For this report I calculated the elastic constant C12, Poisson's ratio and elastic constant C33 of 13 crystals of space group P-3m1, using PBE in the unnamed code, and the results are gathered in the table below.

| crystal | C12 (GPa) | Poisson's ratio | C33 (GPa) |
|---|---|---|---|
| InAuSn2 | 37 | 0.368 | 39 |
| ScGaAu2S4 | 33 | 0.356 | 260 |
| Ti3Ta3Cu2Ru4 | 158 | 0.354 | 325 |
| Mn2NiO3 | 137 | 0.351 | 209 |
| ScGaAu2O4 | 79 | 0.349 | 373 |
| YGa2N3 | 124 | 0.320 | 369 |
| TaRuN2 | 223 | 0.319 | 620 |
| ZnNiSn2 | 58 | 0.300 | 133 |
| YScAl2O6 | 122 | 0.286 | 278 |
| MgPb2Te2Se | 27 | 0.276 | 68 |
| Pb3Te2S | 23 | 0.255 | 62 |
| SnPb2Se3 | 24 | 0.252 | 71 |
| NbMoN2 | 214 | 0.239 | 759 |

In this table there is no clear relationship between the elastic constant C12 and the Poisson's ratio. For the 3 crystals that contain lead, the average Poisson's ratio comes to 0.261, against 0.324 for the remaining crystals.